Computed basal-plane lattice thermal conductivity at 300 K and transverse speed of sound for crystals that contain boron

For 14 crystals that contain boron, the basal-plane lattice thermal conductivity at 300 K and transverse speed of sound were calculated with PET-MAD-S 1.6 using UPET. The results are tabulated below.

\begin{tabular}{lrr}
\hline
crystal & basal-plane lattice thermal conductivity at 300 K (W/(m K)) & transverse speed of sound (km/s) \\
\hline
BN (wurtzite) & 678 & 10.37 \\
AlB2N3 (I-4m2) & 231 & 8.17 \\
B5SbAsP3 (R3m) & 208 & 5.47 \\
GaB2P3 (I-4m2) & 112 & 5.40 \\
GaBP2 (P-4m2) & 108 & 4.74 \\
B3SbAsP (P3m1) & 196 & 4.68 \\
Al2BAsP2 (P3m1) & 64 & 4.45 \\
Al3B2As3P2 (R3m) & 37 & 4.12 \\
InBN2 (P-4m2) & 32 & 3.96 \\
Al2BSbP2 (P3m1) & 74 & 3.89 \\
ScBS3 (R-3c) & 5 & 3.73 \\
AgBO2 (I-42d) & 8 & 3.55 \\
GaB2SbAs2 (P3m1) & 61 & 3.52 \\
ScBSe3 (R-3c) & 5 & 2.74 \\
\hline
\end{tabular}

Mean basal-plane lattice thermal conductivity at 300 K: 314 W/(m K) for the 3 crystals that contain nitrogen, 80 W/(m K) for the others. Crystals with a higher basal-plane lattice thermal conductivity at 300 K mostly had a higher transverse speed of sound as well. Against this tendency, the transverse speed of sound of Al2BSbP2 (3.89 km/s) was lower than that of Al3B2As3P2 (4.12 km/s), even though Al2BSbP2 had the higher basal-plane lattice thermal conductivity at 300 K (74 W/(m K) against 37 W/(m K)).